Below are density and mean nearest-neighbour distance for 17 crystals of space group R3. They come from calculations with MACE-MPA-0, carried out in MACE. Unlike the other columns, the mean atomic mass is taken from the formula rather than calculated.

| crystal | density (g/cm³) | mean atomic mass (u) | mean nearest-neighbour distance (Å) |
|---|---|---|---|
| AlGaIn2O6 | 6.285 | 42.23 | 1.98 |
| MgZnSiGeO6 | 4.920 | 28.64 | 1.86 |
| Li2NbOsO6 | 6.053 | 39.30 | 1.98 |
| LuAl2BiO6 | 8.046 | 53.39 | 1.99 |
| Sc2RuBiO6 | 6.408 | 49.60 | 2.08 |
| Pd4Si3Ge | 8.302 | 72.82 | 2.55 |
| HfAl2SnO6 | 6.687 | 44.72 | 1.98 |
| NbAgS3 | 4.716 | 59.39 | 2.40 |
| LaAl2BiO6 | 7.280 | 49.78 | 2.02 |
| MgZnSi2O6 | 4.374 | 24.18 | 1.83 |
| VCr2AlO6 | 4.613 | 27.79 | 1.96 |
| ScAl2Ga5O12 | 5.367 | 31.98 | 1.93 |
| NaNb2AgO6 | 5.387 | 41.27 | 2.02 |
| CaMgSiCO6 | 2.771 | 20.05 | 1.60 |
| Li2ZrTeO6 | 4.837 | 32.87 | 1.98 |
| In5BN6 | 6.733 | 55.75 | 1.92 |
| Ag6AsPO6 | 7.003 | 60.65 | 1.97 |

Of all entries, Pd4Si3Ge shows the largest mean nearest-neighbour distance (2.55 Å) and CaMgSiCO6 the smallest (1.60 Å). There is a tendency for mean nearest-neighbour distance and mean atomic mass to go up together, with some exceptions. For NaNb2AgO6 and Ag6AsPO6 the order is different: NaNb2AgO6 has the larger mean nearest-neighbour distance (2.02 Å versus 1.97 Å), while its mean atomic mass (41.27 u) is lower than that of Ag6AsPO6 (60.65 u). With mean nearest-neighbour distances of 1.99 Å and 1.96 Å, LuAl2BiO6 and VCr2AlO6 are close in mean nearest-neighbour distance, yet the mean atomic mass is 53.39 u for LuAl2BiO6 and 27.79 u for VCr2AlO6.